Point defects in crystals that contain ruthenium: density of states near the Fermi level and distance to the site's neighbours

This section reports calculated density of states near the Fermi level and distance to the site's neighbours for 14 point defects in crystals that contain ruthenium. All values come from r2SCAN calculations carried out in VASP.

```
crystal     crystal structure                      defect  DOS within 0.4 eV of the Fermi level (states/eV per atom)  mean distance to neighbours (Å)
Al4RuMo                  Cmmm  Ga-doped, cell of 36 atoms                                                        0.8                            2.850
TiRu5W4                P4/mmm                      25% Ta                                                        0.8                            2.817
Ta2NbRu9                 Cmmm                    5.56% Pt                                                        1.0                            2.764
RuMo                  WC type   W-doped, cell of 36 atoms                                                        0.9                            2.744
Ti2TaNbRu4             P4/mmm                    12.5% Hf                                                        0.7                            2.739
IrRu                     R-3m  Pt-doped, cell of 32 atoms                                                        0.9                            2.728
RhRu                    P-3m1                    6.25% Pt                                                        1.2                            2.716
Al4CoNiRu2               Cmmm                      25% Ir                                                        0.4                            2.713
Al4Ni2AgRu               R-3m                      25% Si                                                        0.3                            2.705
AlRu                CsCl type                    6.25% Sb                                                        0.7                            2.613
LaRu4P12                 Im-3  Ir-doped, cell of 34 atoms                                                        0.2                            2.384
HfIrRu2O8                Immm  As-doped, cell of 24 atoms                                                        0.5                            2.355
CaRuO3                 P6_322  In-doped, cell of 30 atoms                                                        0.5                            2.241
IrRuO4                P-42_1m  Al-doped, cell of 24 atoms                                                        0.4                            1.911
```

- At 2.850 Å, the distance to the site's neighbours of Ga-doped Al4RuMo exceeds that of every other entry, and at 1.911 Å, the distance to the site's neighbours of Al-doped IrRuO4 is below all the rest.
- The density of states near the Fermi level and the distance to the site's neighbours broadly rise together: entries whose density of states near the Fermi level is higher mostly have a distance to the site's neighbours that is larger too.
- One departure from the trend involves RhRu with 6.25% Pt and Ga-doped Al4RuMo. The density of states near the Fermi level is 1.2 states/eV per atom for RhRu with 6.25% Pt and 0.8 states/eV per atom for Ga-doped Al4RuMo, whereas the distance to the site's neighbours is 2.716 Å and 2.850 Å respectively, so the distance to the site's neighbours of RhRu with 6.25% Pt is smaller despite its higher density of states near the Fermi level.
- Splitting the table, the 3 entries that contain oxygen average 2.169 Å in distance to the site's neighbours, compared with 2.707 Å for the others.